Logged here are 9 crystals of four elements with their minimum optical phonon frequency and mean nearest-neighbour distance, computed at the PBE level using the unnamed plane-wave code.

```
crystal      structure  min. optical phonon at Γ (cm⁻¹)  mean nearest-neighbour distance (Å)
Al2In2Sb3As        R3m                               30                                 2.67
CdPb4Te2Se3         Cm                               26                                 3.08
Li2Nb2ZnO7      I4/mmm                             -202                                 2.03
LaYAl2O6          Imm2                               18                                 2.00
Cs2AlCuBr6       Fm-3m                              -56                                 2.84
HgSnCO             R3m                               33                                 2.11
La2AlBiO6       P4/mmm                             -258                                 2.14
Zn2InCuSe4       I-42m                               62                                 2.48
Cs2TlPb3I9       P-3m1                              -33                                 3.40
```

The highest minimum optical phonon frequency in the table belongs to Zn2InCuSe4 (62 cm⁻¹), and the lowest to La2AlBiO6 (-258 cm⁻¹). In this table there is no clear relation between minimum optical phonon frequency and mean nearest-neighbour distance. Taking only the 4 crystals that contain oxygen gives a mean minimum optical phonon frequency of -102 cm⁻¹. The rest of the table gives 6 cm⁻¹.

Imaginary phonon frequencies are shown in the table as negative values. Any such value means the structure is unstable in the form given. Whether every crystal here can actually be made is not something these calculations tell us. Some are known only on paper.